The table below gives calculated values of the effective hole mass, minimum direct gap, volume per atom and effective electron mass for 6 crystals that contain zirconium. All calculations used r2SCAN as implemented in the unnamed plane-wave code.

```
crystal	structure	hole mass (mₑ)	minimum direct gap (eV)	volume per atom (Å³)	electron mass (mₑ)
Zr2SnPbO6	Pmm2	0.605	2.02	14.53	0.36
Zr3Ge3N8	R-3m	0.667	1.92	11.94	0.55
SrZrO3	P6_3/mmc	1.635	3.91	14.82	0.66
ZrTiZn2O6	C2/m	0.924	2.89	12.45	1.28
ZrAl2O5	Cmcm	1.183	5.49	11.15	1.45
Zr3TiO8	I-42m	1.711	3.99	11.08	2.74
```

Of all entries, SrZrO3 has the largest volume per atom (14.82 Å³) and Zr3TiO8 the smallest (11.08 Å³). There is a clear tendency for the effective electron mass to be smaller in crystals whose volume per atom is larger. Exceptions do occur. SrZrO3 has a larger volume per atom than Zr2SnPbO6 (14.82 Å³ against 14.53 Å³), yet its effective electron mass is larger (0.66 mₑ against 0.36 mₑ). Although their volumes per atom are almost equal, 11.15 Å³ for ZrAl2O5 and 11.08 Å³ for Zr3TiO8, the effective electron masses differ markedly: 1.45 mₑ against 2.74 mₑ.